# The band gaps of crystals that contain aluminium

In the table below are the band gaps of 11 crystals that contain aluminium. These values were not taken from elsewhere but calculated by us with optB88-vdW in CP2K 2026.2. Structural relaxation had already been carried out with r2SCAN before these values were calculated. We list the mean atomic mass only for reference, since it follows from the chemical formula and not from the calculations.

| crystal | band gap (eV) | mean atomic mass (u) |
|---|---|---|
| NaAlO2 (P4_12_12) | 3.810 | 20.5 |
| AlGa4N5 (R3m) | 2.054 | 37.6 |
| AlGa4P5 (R3m) | 1.657 | 46.1 |
| GaAl3As4 (Amm2) | 1.113 | 56.3 |
| AlGa4As5 (R3m) | 0.543 | 68.0 |
| Al4SbP3 (R3m) | 0.286 | 40.3 |
| AlIn3Sb4 (Cm) | 0.000 | 107.3 |
| Al3Ir (P6_3/mmc) | 0.000 | 68.3 |
| La2AlBiO6 (P4/mmm) | 0.000 | 61.0 |
| NbAlRu2 (Heusler) | 0.000 | 80.5 |
| Ti4Al3Ga (Cmmm) | 0.000 | 42.8 |

Along AlGa4N5 2.054 eV, AlGa4P5 1.657 eV, AlGa4As5 0.543 eV, where only one element is replaced by the next one down its group, each step brings a drop in the band gap. As the mean atomic mass becomes higher, the band gap generally becomes smaller, though a few crystals may depart from this pattern. The comparison between AlGa4As5 and Ti4Al3Ga runs the other way. Although the mean atomic mass of AlGa4As5 is higher, at 68.0 u against 42.8 u, its band gap is larger, at 0.543 eV against 0.000 eV. Likewise, AlGa4P5 does not follow the pattern when set beside Al4SbP3. Its mean atomic mass is higher (46.1 u compared with 40.3 u), while its band gap is larger (1.657 eV compared with 0.286 eV).